# Surface energy, work function and density of states near the Fermi level for a set of films that contain strontium

For this report I calculated the surface energy, work function and density of states near the Fermi level of 14 films that contain strontium, using r2SCAN in VASP, and the results are gathered in the table below.

```
crystal          crystal structure    film  surface energy (J/m²)  work function (eV)  DOS within 0.2 eV of the Fermi level (states/eV per atom)
BaSr4(0001)                   R-3m  17.2 Å                    0.4               2.571                                                      1.783
Ba2Sr7(10-10)                P-3m1  11.6 Å                    0.4               2.411                                                      1.669
SrPd2BiP(110)                 I4mm   4.4 Å                    0.6               3.720                                                      0.511
SrCaN(110)                    P2/m   9.5 Å                    0.6               2.247                                                      0.415
SrCu2Sb2(100)               P4/nmm   9.1 Å                    0.6               4.081                                                      0.420
Sr2AlO4(001)                I4/mmm  12.4 Å                    0.7               4.229                                                      1.063
Sr2VO4(001)                 I4/mmm  12.6 Å                    0.7               1.981                                                      0.324
SrSi2(110)                I4_1/amd   7.8 Å                    0.7               3.328                                                      0.463
SrZnAu5(100)                 I-4m2   3.6 Å                    1.0               4.843                                                      0.332
SrPd2Ge2(100)               I4/mmm   6.5 Å                    1.0               3.621                                                      0.497
SrCu2O3(100)                  Cmmm   5.9 Å                    1.0               3.998                                                      0.580
SrPdP(11-20)              P6_3/mmc   6.1 Å                    1.1               3.236                                                      0.884
SrHfB2C2(11-20)              P-3m1   4.4 Å                    1.1               2.486                                                      0.474
SrPt2Si(11-20)              P6_222   7.2 Å                    1.4               3.729                                                      0.483
```

In this table there is no clear relationship between the surface energy and the density of states near the Fermi level. Of the crystals in the table, BaSr4(0001) has the highest density of states near the Fermi level (1.783 states/eV per atom) and Sr2VO4(001) has the lowest density of states near the Fermi level (0.324 states/eV per atom).